Computed surface energy, density of states near the Fermi level and mean nearest-neighbour distance of films that contain magnesium

We run r2SCAN calculations in VASP on 8 films that contain magnesium and collect their surface energy, density of states near the Fermi level and mean nearest-neighbour distance in the table below.

```
crystal,crystal structure,film,surface energy (J/m²),DOS within 0.2 eV of the Fermi level (states/eV per atom),mean nearest-neighbour distance (Å)
BaMg2(10-10),P6_3/mmc,5.7 Å,0.48,0.95,3.277
Mg2Sc(10-10),P6_3/mmc,11.1 Å,0.92,1.12,3.161
MgAg3(111),Cu3Au type,7.1 Å,0.93,0.45,2.906
MgSc2Ga2(100),P4/mbm,10.8 Å,1.56,0.82,2.733
Mg2Cu2SnSb(100),Pmn2_1,6.5 Å,0.98,0.48,2.607
MgGaNi2(110),Heusler,4.1 Å,1.19,0.53,2.466
MgAlB4(100),Immm,4.6 Å,2.75,0.34,1.908
MgReN2(11-20),P6_3/mmc,4.3 Å,1.90,0.43,1.893
```

The table shows a clear tendency. Crystals whose density of states near the Fermi level is higher mostly have a mean nearest-neighbour distance that is larger too. MgGaNi2(110) breaks this: its density of states near the Fermi level is 0.53 states/eV per atom against 0.45 states/eV per atom for MgAg3(111), so it has the higher density of states near the Fermi level, yet its mean nearest-neighbour distance of 2.466 Å is smaller than the 2.906 Å of MgAg3(111). Of all these crystals, MgAlB4(100) shows the lowest density of states near the Fermi level at 0.34 states/eV per atom, while Mg2Sc(10-10) reaches 1.12 states/eV per atom, the highest density of states near the Fermi level here.